We calculate the work function, density of states near the Fermi level and mean nearest-neighbour distance of 10 films that contain aluminium with PBE, using SIESTA, and collect the results below.

```
crystal	crystal structure	film	work function (eV)	DOS within 0.2 eV of the Fermi level (states/eV per atom)	mean nearest-neighbour distance (Å)
Sc2Al(11-20)	P6_3/mmc	4.9 Å	2.799	1.85	2.941
Ti2Al3Co(010)	–	12 Å, Co at the surface	3.240	0.92	2.641
BaAl2In2(100)	–	9 Å, In at the surface	3.498	0.42	2.924
TaAl(010)	Cmmm	19.0 Å	3.861	0.54	2.807
AlCu(110)	P4/mmm	8.2 Å	4.281	0.39	2.605
Al4In2Ni3(001)	–	12 Å, In at the surface	4.286	0.54	2.604
Ti2Al3Ru5(110)	–	11 Å, Ti at the surface	4.329	0.70	2.584
AlNi2Ge(110)	–	8 Å, Ge at the surface	4.525	0.59	2.475
AlNi(110)	–	8 Å, Al at the surface	4.541	0.52	2.452
Al2CoIr(110)	–	8 Å, Al at the surface	4.760	0.65	2.501
```

Sc2Al(11-20) tops the table in mean nearest-neighbour distance with 2.941 Å. AlNi(110) sits at the bottom with 2.452 Å. The mean nearest-neighbour distance and the work function mostly move in opposite directions across the table. The trend fails for BaAl2In2(100) against Ti2Al3Co(010): BaAl2In2(100) leads in mean nearest-neighbour distance (2.924 Å against 2.641 Å), but its work function is larger (3.498 eV against 3.240 eV).